**Calculated Debye temperature, minimum direct gap and elastic constant C12 for crystals of space group Fm-3m**

Below are the Debye temperature, minimum direct gap and elastic constant C12 of 7 crystals of space group Fm-3m. Every value was computed with PBEsol using VASP 6.6.1.

\begin{tabular}{lrrr}
\hline
crystal & elastic Debye temperature (K) & minimum direct gap (eV) & C12 (GPa) \\
\hline
Ba2NaClO6 & 440 & 0.879 & 62 \\
K2NiF6 & 265 & 1.651 & 16 \\
BaTi2PbO6 & 553 & 1.858 & 119 \\
Sr2CaMoO6 & 390 & 2.136 & 58 \\
Cs2AgBiCl6 & 163 & 2.666 & 21 \\
Ca2MgSO6 & 789 & 2.869 & 97 \\
Sr6ZrO8 & 447 & 3.789 & 51 \\
\hline
\end{tabular}

Ca2MgSO6 has the highest Debye temperature in the table, at 789 K, while Cs2AgBiCl6 has the lowest Debye temperature, at 163 K. There is a general tendency here: where the elastic constant C12 is higher, the Debye temperature is usually higher as well. One exception is Ba2NaClO6 against Sr6ZrO8: Ba2NaClO6 has the higher elastic constant C12 (62 GPa against 51 GPa), yet its Debye temperature is lower, at 440 K compared with 447 K.